# Volume per atom and density across crystals of space group Cm that contain phosphorus

The values below are calculated with PBE+D3 in CP2K and cover the volume per atom and density of 18 crystals of space group Cm that contain phosphorus.

| crystal | volume per atom (Å³) | density (g/cm³) |
|---|---|---|
| GaIn4Sb3AsP | 31.145 | 5.333 |
| Ga6Sb5P | 28.081 | 5.214 |
| GaIn4Sb3P2 | 30.475 | 5.210 |
| In2AsP | 27.530 | 5.060 |
| In3AsP2 | 27.116 | 4.913 |
| Al3In5Sb4As2P2 | 29.072 | 4.833 |
| AlGa6InAs6P2 | 23.361 | 4.761 |
| Al2GaInSb2AsP | 26.978 | 4.523 |
| AlIn2AsP2 | 25.002 | 4.356 |
| Al4In8SbAsP10 | 24.973 | 4.247 |
| Al2InAs2P | 23.969 | 4.037 |
| AlGa3AsP3 | 21.256 | 3.945 |
| Al4Sb3P | 27.115 | 3.860 |
| Al2GaAs2P | 22.340 | 3.772 |
| Al2InAsP2 | 23.125 | 3.658 |
| Al4SbAs2P | 23.924 | 3.562 |
| Al4As3P | 22.427 | 3.366 |
| AlBP2 | 15.785 | 2.623 |

The data show a broad trend in which the volume per atom is larger where the density is higher. AlGa6InAs6P2 departs from this trend: its density is higher than that of Al4Sb3P (4.761 g/cm³ against 3.860 g/cm³), yet its volume per atom is smaller (23.361 Å³ against 27.115 Å³).

We obtain each density by dividing the mean atomic mass, in u, by the volume per atom, in Å³, and multiplying the quotient by 1.6605 to convert to g/cm³. The highest density belongs to GaIn4Sb3AsP, with 5.333 g/cm³. At the other end, the density of AlBP2 is lowest, with 2.623 g/cm³. The 13 crystals that contain aluminium have a mean density of 3.965 g/cm³, and the others one of 5.146 g/cm³.

The results do not reveal which of these crystals can be produced. Several of them remain purely theoretical.